## Calculated substitution energy and distance to the site's neighbours of point defects in crystals that contain boron

This table collects r2SCAN+SOC results for the substitution energy and distance to the site's neighbours of 8 point defects in crystals that contain boron. I performed the calculations with the unnamed code.

| crystal | crystal structure | defect | substitution energy (eV) | mean distance to neighbours (Å) |
|---|---|---|---|---|
| BN | wurtzite | In-doped, cell of 72 atoms | 9.766 | 1.9207 |
| YB4 | P4/mbm | Al-doped, cell of 40 atoms | 5.200 | 1.9564 |
| VB2 | P6/mmm | Hf-doped, cell of 24 atoms | -0.015 | 2.3644 |
| VMoB4 | Pmmm | W-doped, cell of 24 atoms | 2.127 | 2.3743 |
| NbB2 | P6/mmm | V-doped, cell of 54 atoms | 0.233 | 2.4052 |
| ZrB2 | P6/mmm | V-doped, cell of 24 atoms | 1.780 | 2.4839 |
| HfB2 | P6/mmm | Ta-doped, cell of 24 atoms | 1.069 | 2.4861 |
| W2B | I4/mcm | Bi-doped, cell of 24 atoms | 5.872 | 2.8586 |

Of all entries, Bi-doped W2B has the largest distance to the site's neighbours (2.8586 Å) and In-doped BN the smallest (1.9207 Å). Sorting the crystals by substitution energy reveals no clear pattern in the distance to the site's neighbours.